The bulk modulus and Young's modulus reported here for 6 crystals of space group Pmmm are calculated values. They were obtained with the unnamed code, using PBEsol.

| crystal | bulk modulus (GPa) | Young's modulus (GPa) |
|---|---|---|
| VPdPt | 251.75 | 294 |
| MnGaNiRh | 191.62 | 205 |
| MnAlNiRh | 191.16 | 197 |
| MnInNiRh | 166.52 | 183 |
| Al4NiPt2Ru | 200.54 | 176 |
| Ca3GeSe4 | 54.50 | 85 |

The bulk moduli and Young's moduli in the table are broadly correlated: crystals with a higher bulk modulus mostly show a higher Young's modulus. This trend is not followed by Al4NiPt2Ru and MnAlNiRh. For Al4NiPt2Ru, the bulk modulus is 200.54 GPa and the Young's modulus is 176 GPa, while for MnAlNiRh they are 191.16 GPa and 197 GPa. Thus the bulk modulus of Al4NiPt2Ru is higher, but its Young's modulus is lower. The bulk modulus varies non-monotonically down the group in the series MnAlNiRh 191.16 GPa, MnGaNiRh 191.62 GPa, MnInNiRh 166.52 GPa. The bulk modulus is highest for VPdPt (251.75 GPa) and lowest for Ca3GeSe4 (54.50 GPa).